**Results for crystals of space group Immm that contain oxygen: band gap and mean nearest-neighbour distance**

For 18 crystals of space group Immm that contain oxygen, the band gap and mean nearest-neighbour distance were calculated with LDA. The calculations were performed with VASP, and the results are collected in the table.

| crystal | band gap (eV) | mean nearest-neighbour distance (Å) |
|---|---|---|
| Zr2HfO6 | 3.39 | 2.165 |
| Mg4ZnO5 | 3.49 | 2.079 |
| Mg4CdO5 | 2.45 | 2.079 |
| Mg4HgO5 | 0.90 | 2.072 |
| Na2NiO2 | 0.55 | 2.020 |
| CoNi2O3 | 0.00 | 2.015 |
| Zr2HfTiO8 | 2.56 | 1.998 |
| Hf3GeO8 | 2.24 | 1.966 |
| Zr2GeSnO8 | 1.84 | 1.962 |
| Ti2NbWO8 | 0.00 | 1.961 |
| GeSn3O8 | 1.14 | 1.953 |
| GaO | 1.96 | 1.939 |
| HfTiGe2O8 | 1.48 | 1.912 |
| Li2CuO2 | 0.00 | 1.906 |
| Hf3SiO8 | 2.66 | 1.896 |
| SiSn3O8 | 1.65 | 1.891 |
| AlO | 1.75 | 1.882 |
| SiGeSn2O8 | 1.70 | 1.850 |

No clear relation between the band gap and the mean nearest-neighbour distance is apparent in this table. The 3 crystals that contain zirconium have a mean band gap of 2.60 eV, whereas the mean for the remaining crystals is 1.46 eV. The band gap decreases steadily in the series Mg4ZnO5 3.49 eV, Mg4CdO5 2.45 eV, Mg4HgO5 0.90 eV, where a single element is replaced by successively heavier members of its group.

Band gaps calculated with LDA are usually smaller than measured ones.